## Crystals that contain scandium compared by effective hole mass and minimum direct gap

We calculated the effective hole mass and minimum direct gap of 10 crystals that contain scandium with vdW-DF2 in SIESTA 5.4.2, and the table summarizes the results. Structural relaxation was done beforehand with r2SCAN. Unlike the other columns, the mean atomic mass follows from the chemical formula and needs no calculation.

| crystal | structure | mean atomic mass (u) | hole mass (mₑ) | minimum direct gap (eV) |
|---|---|---|---|---|
| ScAl3N4 | Cm | 23 | 2.9 | 3.79 |
| Sc2TaVO8 | I-4 | 37 | 2.2 | 2.52 |
| Sc2TaBiO8 | I-4 | 51 | 1.9 | 1.78 |
| Sc2TaNbO8 | I-4 | 41 | 1.8 | 3.65 |
| ScNbO4 | P-4m2 | 34 | 1.3 | 2.14 |
| YScIn2N4 | Cm | 52 | 0.6 | 1.21 |
| Sc3Al2InN6 | Pmm2 | 32 | 0.5 | 1.06 |
| Sc3Al2GaN6 | Pmm2 | 29 | 0.5 | 1.00 |
| YSc3Al2N6 | Pmm2 | 30 | 0.4 | 0.60 |
| Sc2Hg3Sb4 | P-43m | 131 | 0.1 | 0.63 |

The effective hole mass and the minimum direct gap tend to go together in this table: a larger effective hole mass usually comes with a larger minimum direct gap. Compare Sc2TaVO8 with Sc2TaNbO8. Although Sc2TaVO8 has the larger effective hole mass (2.2 mₑ versus 1.8 mₑ), its minimum direct gap of 2.52 eV is smaller than the 3.65 eV of Sc2TaNbO8. The minimum direct gap is largest for ScAl3N4 (3.79 eV) and smallest for YSc3Al2N6 (0.60 eV). The 3 crystals that contain tantalum have a mean minimum direct gap of 2.65 eV, compared with 1.49 eV for the others.